Crystals with the Heusler structure: Fermi velocity and elastic constant C11

This update covers 7 crystals with the Heusler structure, with the Fermi velocity and elastic constant C11 of each calculated with rev-vdW-DF2 in CP2K.

| crystal | mean Fermi velocity (×10⁵ m/s) | C11 (GPa) |
|---|---|---|
| Sc2ZnPd | 4.446 | 136.31 |
| LiIn2Ir | 8.716 | 125.16 |
| LiPd2Sb | 7.414 | 113.92 |
| LiIn2Rh | 8.510 | 110.85 |
| LiPd2Sn | 8.282 | 106.85 |
| Mg2ZnAg | 12.888 | 66.28 |
| ZnIn2Ag | 13.985 | 43.83 |

As a rough rule here, the higher the Fermi velocity, the lower the elastic constant C11. Compare LiIn2Ir with LiPd2Sn. The Fermi velocity is higher for LiIn2Ir (8.716 ×10⁵ m/s against 8.282 ×10⁵ m/s), but the elastic constant C11 of LiIn2Ir is higher (125.16 GPa against 106.85 GPa). If we take only the 3 crystals that contain palladium, their mean Fermi velocity is 6.714 ×10⁵ m/s, while the rest of the table averages 11.025 ×10⁵ m/s.